Below are 13 point defects in crystals that contain copper. Their maximum atomic spin moment and change in volume per atom were computed at the r2SCAN level with the unnamed code.

| crystal | crystal structure | defect | max. spin moment of an atom (μB) | change in volume (%) |
|---|---|---|---|---|
| BaCu2O2 | I4_1/amd | Cd-doped, cell of 30 atoms | 0.125 | 2.168 |
| Rb5CuSe3 | P-62m | Sb-doped, cell of 27 atoms | 0.172 | 2.703 |
| CdCu2SiTe4 | I-42m | Br-doped, cell of 32 atoms | 0.301 | 0.580 |
| CuScO2 | P6_3/mmc | P-doped, cell of 32 atoms | 0.216 | 3.801 |
| SrCu2SiS4 | I-42m | In-doped, cell of 32 atoms | 0.066 | 2.157 |
| Cu4O3 | I4_1/amd | P-doped, cell of 28 atoms | 0.554 | 4.896 |
| Cu | fcc | 12.5% V | 2.284 | 5.160 |
| Mg2GaCuSe4 | I-42m | Cl-doped, cell of 40 atoms | 0.263 | 0.953 |
| Zn2AlCuTe4 | I-42m | Pb-doped, cell of 40 atoms | 0.105 | 2.143 |
| CuSbS2 | Pnma | V-doped, cell of 32 atoms | 1.980 | 0.244 |
| CuPN2 | I-42d | Ga-doped, cell of 32 atoms | 0.202 | 2.407 |
| Al3Cu2PtIr2 | Cmm2 | Fe-doped, cell of 32 atoms | 3.083 | -0.159 |
| InCuSe2 | I-42d | 25% Ni | 0.904 | -0.160 |

The largest change in volume per atom in the table belongs to Cu with 12.5% V, at 5.160 %. The smallest belongs to InCuSe2 with 25% Ni, at -0.160 %. Plotting the change in volume per atom against the maximum atomic spin moment would give a scattered picture. In this table the two show no clear connection. Some crystals here contain oxygen, namely 3 of them. Their change in volume per atom averages 3.622 %. The rest average 1.603 %.